I ran PBEsol calculations in the unnamed plane-wave code for 14 crystals of space group I4_1/a, and the table below gives the static permittivity and lattice parameter c that came out of them.

| crystal | static relative permittivity | c (Å) |
|---|---|---|
| ScNbO4 | 38.97 | 10.4044 |
| Li4AsH | 25.16 | 12.4827 |
| ZnMoO4 | 23.95 | 11.5817 |
| LuNbO4 | 23.17 | 10.7416 |
| ScVO4 | 23.13 | 10.5478 |
| ThGeO4 | 19.93 | 11.4554 |
| MgMoO4 | 19.43 | 10.6641 |
| ZrGeO4 | 18.87 | 10.5370 |
| LaNbO4 | 18.22 | 11.4981 |
| Li4PH | 18.00 | 12.0633 |
| HfGeO4 | 17.83 | 10.4823 |
| YVO4 | 16.53 | 11.1311 |
| Li4HN | 11.80 | 9.8117 |
| BaWO4 | 9.37 | 12.5543 |

In this set of crystals, knowing the static permittivity tells you little about the lattice parameter c. Of all the crystals in the table, ScNbO4 has the highest static permittivity, at 38.97, while BaWO4 has the lowest, at 9.37.